AM05+U calculations in VASP supply the effective electron mass, mean nearest-neighbour distance and minimum direct gap for the 14 crystals that contain oxygen of this table.

```
crystal,structure,electron mass (mₑ),mean nearest-neighbour distance (Å),minimum direct gap (eV)
HfO2,P3_121,0.62,1.94,4.81
Sr3PbO4,Pm-3m,0.32,2.58,1.57
MgZnO2,P4/mmm,0.26,2.10,3.26
Sr3CaO4,Pm-3m,0.53,2.54,3.24
GaInCu2O4,P-3m1,0.40,1.89,1.49
BaSr3O4,Pm-3m,0.51,2.63,2.42
ZrO2,P3_121,0.79,1.96,4.90
ZrTiPb2O6,Pmm2,0.32,2.06,2.59
Hf3TiO8,Cmmm,1.44,2.13,2.11
ScGaCu2O4,P-3m1,0.45,1.88,2.07
SrTiO3,I4/mcm,0.65,2.10,2.29
ZnSiO3,Amm2,0.43,1.70,3.53
BaSrHfTiO6,Pmmm,0.64,2.17,2.66
Mg2ZnO3,P-3m1,0.31,2.10,3.73
```

The effective electron mass does not follow the mean nearest-neighbour distance in any clear way here. Crystals that contain hafnium, 3 in number, average 0.90 mₑ in effective electron mass. The remaining ones average 0.45 mₑ.